I run LAK calculations in VASP for 8 crystals that contain oxygen, and the table shows the resulting band gaps. These values use structures that I first relax with PBE. The column with the mean atomic mass needs no calculation beyond the formula.

```
crystal,band gap (eV),mean atomic mass (u)
NbMoO5 (Amm2),0.00,38
Mg2Zn2CoO5 (Imm2),0.00,32
MgO2 (R-3m),3.22,19
NbSeO (Cmmm),0.00,63
Sr2Co2O5 (P4/mmm),0.00,41
BaSrHfTiO6 (P4_2/mmc),2.87,55
Ca2ZrTiO6 (P4/mmm),2.19,32
Ba2TiSnO6 (Amm2),2.78,54
```

Averaged over the crystals that contain titanium, 3 in all, the band gap is 2.61 eV. For the rest it is 0.64 eV. Sorting by band gap does not bring the mean atomic mass into any clear order in this set.